Calculated with r2SCAN+D3(BJ)-ATM in the unnamed code, the band gap, mean nearest-neighbour distance and density of 12 crystals that contain oxygen are collected in the table below. Unlike the other columns, the mean atomic mass comes from the formula rather than from the calculations.

```
crystal             structure  band gap (eV)  mean atomic mass (u)  mean nearest-neighbour distance (Å)  density (g/cm³)
MgO                 rock salt            5.8                    20                               2.0956              3.6
V2O5                     C2/m            1.6                    26                               1.7935              3.7
MgZr2O5                  Cmcm            4.9                    36                               2.0232              4.4
KNbO3        cubic perovskite            2.0                    36                               2.1598              4.7
CuO                  P4_2/mnm            0.0                    40                               1.8967              5.7
GaCuO2                   P3m1            0.0                    41                               1.8876              5.8
Ba4ZrTi3O12             Im-3m            2.4                    49                               2.1596              6.2
GaIn3O6                    R3            2.1                    51                               2.0413              7.2
SrHfO3                   Pnma            4.8                    63                               2.1671              7.7
Te3O4                    Pmmm            0.0                    64                               2.0625              4.9
Lu2Hf2O7                Fd-3m            3.2                    74                               2.1078              9.8
CdBiBrO2               P2_1/m            3.1                    87                               2.2822              7.2
```

At 9.8 g/cm³, the density of Lu2Hf2O7 is the highest in the set. That of MgO, 3.6 g/cm³, is the lowest. Taken over the whole table, a higher density is mostly found together with a higher mean atomic mass. The tendency does not hold for Te3O4 and Ba4ZrTi3O12. Of the two, Te3O4 has the higher mean atomic mass (64 u against 49 u), while its density is lower: 4.9 g/cm³ against 6.2 g/cm³. For Te3O4, the volume per atom is 21.58 Å³, while for Ba4ZrTi3O12 it is 13.17 Å³. That difference makes Te3O4 the less dense of the two despite its heavier atoms. Nearly equal in mean atomic mass, at 63 u and 64 u, SrHfO3 and Te3O4 still differ clearly in density, at 7.7 g/cm³ and 4.9 g/cm³.